Below are 13 films that contain copper with their density of states near the Fermi level and work function. Each value was calculated in the unnamed plane-wave code with HSE06. Structure relaxation was done with r2SCAN prior to the calculations listed here.

\begin{tabular}{lrrrr}
\hline
crystal & crystal structure & film & DOS within 0.2 eV of the Fermi level (states/eV per atom) & work function (eV) \\
\hline
Ca2CuO3(100) & Immm & 4.8 Å & 0.25 & 3.6 \\
Al3CuRu2(101) & P4/mmm & 11.4 Å & 0.28 & 3.9 \\
Ba2Cu3O5(100) & Cmmm & 4.0 Å & 0.37 & 3.9 \\
Sr2Cu3O5(100) & Cmmm & 5.8 Å & 0.19 & 3.9 \\
LaCuAuGe2(100) & I-4m2 & 8.5 Å & 0.37 & 4.0 \\
Cu2Ag3(101) & P4/nmm & 11.2 Å & 0.25 & 4.1 \\
TiAlCu2(110) & Heusler & 4.2 Å & 0.65 & 4.2 \\
Ni2Cu7(10-10) & P-31m & 15.0 Å & 0.30 & 4.2 \\
Cu2Sn3(0001) & P6\_3/mmc & 18.8 Å & 0.29 & 4.3 \\
TaAlCu2(110) & P4/mmm & 10.1 Å & 0.43 & 4.4 \\
V3Cu2(001) & I4/mmm & 20.6 Å & 0.60 & 4.5 \\
CuPSe(001) & Pnma & 8.0 Å & 0.48 & 5.3 \\
Cu2SiTe3(100) & Imm2 & 6.3 Å & 0.68 & 5.5 \\
\hline
\end{tabular}

As a rule of thumb, a higher density of states near the Fermi level comes with a larger work function in this table. Some crystals do not follow it. One exception is Ba2Cu3O5(100). It has a higher density of states near the Fermi level than Cu2Ag3(101) (0.37 states/eV per atom against 0.25 states/eV per atom), but its work function is smaller (3.9 eV against 4.1 eV).